For each of 11 point defects in crystals that contain tin, maximum gap near the Fermi level and distance to the site's neighbours are given. These were obtained with PBEsol, run in Quantum ESPRESSO.

| crystal | crystal structure | defect | max. gap near the Fermi level (eV) | mean distance to neighbours (Å) |
|---|---|---|---|---|
| YNbNi2Sn2 | R3m | Ca-doped, cell of 24 atoms | 0.3 | 2.9741 |
| SnO2 | I4_1/amd | As-doped, cell of 30 atoms | 0.4 | 2.5267 |
| Ge3Sn3N8 | P-6 | S-doped, cell of 28 atoms | 0.3 | 2.4614 |
| SiSn3O8 | Cmmm | Cl-doped, cell of 24 atoms | 0.7 | 2.3948 |
| SnC | P6_3mc | Sb-doped, cell of 32 atoms | 0.7 | 2.1658 |
| WSnO5 | C2 | In-doped, cell of 28 atoms | 2.4 | 2.1463 |
| Ba3Hf2SnO9 | P4/mmm | 11.1% N | 2.0 | 2.1228 |
| HfGe2SnO8 | I-4 | 6.25% F | 1.9 | 2.0665 |
| GeSn5N8 | F-43m | 5% Sb | 0.3 | 2.0305 |
| Hf2SiSnO8 | I-4m2 | In-doped, cell of 48 atoms | 3.1 | 1.9934 |
| HfSi2SnO8 | I-4m2 | B-doped, cell of 36 atoms | 2.5 | 1.4929 |

Where the distance to the site's neighbours is larger, the maximum gap near the Fermi level is usually smaller. Against this trend, the maximum gap near the Fermi level of Cl-doped SiSn3O8 (0.7 eV) is larger than that of GeSn5N8 with 5% Sb (0.3 eV), even though the distance to the site's neighbours of Cl-doped SiSn3O8 (2.3948 Å) is larger than that of GeSn5N8 with 5% Sb (2.0305 Å). For HfGe2SnO8 with 6.25% F and GeSn5N8 with 5% Sb, the distance to the site's neighbours is nearly identical (2.0665 Å, 2.0305 Å), while the maximum gap near the Fermi level is clearly different (1.9 eV, 0.3 eV). The mean distance to the site's neighbours is 1.9189 Å for the 4 crystals that contain hafnium and 2.3857 Å for all others. The distance to the site's neighbours ranges from 1.4929 Å for B-doped HfSi2SnO8 to 2.9741 Å for Ca-doped YNbNi2Sn2.